Band gaps across crystals that contain oxygen

We calculate the band gaps of 7 crystals that contain oxygen with PBEsol, using CP2K, and collect the results in the table below. The calculations start from structures relaxed with PBE. Only the mean atomic mass derives from the formula itself, not from the calculations.

```
crystal             band gap (eV)  mean atomic mass (u)
HfWO4 (Pc)                  0.000                  71.1
Ca2ZrTiO6 (P4/mmm)          2.345                  31.5
NbSbO4 (Pnna)               2.464                  46.4
TiV2WO8 (P2/m)              0.000                  38.5
TiO2 (P3_121)               3.288                  26.6
KCO2 (Pbam)                 2.727                  20.8
ZnGeO3 (Cm)                 0.000                  37.2
```

The mean atomic mass mostly decreases as the band gap increases: a larger band gap usually comes with a lower mean atomic mass. NbSbO4 departs from this trend: its band gap is larger than that of ZnGeO3 (2.464 eV against 0.000 eV), yet its mean atomic mass is higher (46.4 u against 37.2 u).